# A computational survey of density, band gap, volume per atom and effective electron mass in crystals of space group Cm that contain oxygen

This table collects PBEsol results for the density, band gap, volume per atom and effective electron mass of 8 crystals of space group Cm that contain oxygen. I performed the calculations with VASP 6.6.1.

```
crystal        density (g/cm³)  band gap (eV)  volume per atom (Å³)  electron mass (mₑ)
Y2SiSnO7                   4.6            3.7                14.233                 0.5
LaY2Sc3O9                  5.2            3.3                12.680                 1.0
LaY2ScO6                   5.7            3.7                13.395                 1.0
ZnCdSi2O6                  5.7            1.4                 9.625                 0.3
ZnCd2Sn3O6                 5.8            1.0                17.592                 0.2
HfCd2SiO6                  7.9            1.9                11.024                 0.3
HfSnPb4Sb2O13              8.7            1.4                14.272                 0.3
MgHg7O8                   10.0            0.3                16.153                 0.6
```

Crystals with a larger band gap tend to have a lower density. Compare LaY2ScO6 and LaY2Sc3O9. The band gap of LaY2ScO6 is larger (3.7 eV against 3.3 eV), but its density is higher (5.7 g/cm³ against 5.2 g/cm³), contrary to the tendency. Among the crystals, 3 contain yttrium. Their mean density is 5.2 g/cm³, compared with 7.6 g/cm³ for the others. I stress that calculations of this kind cannot tell whether every crystal here can be synthesised. Some are known only on paper.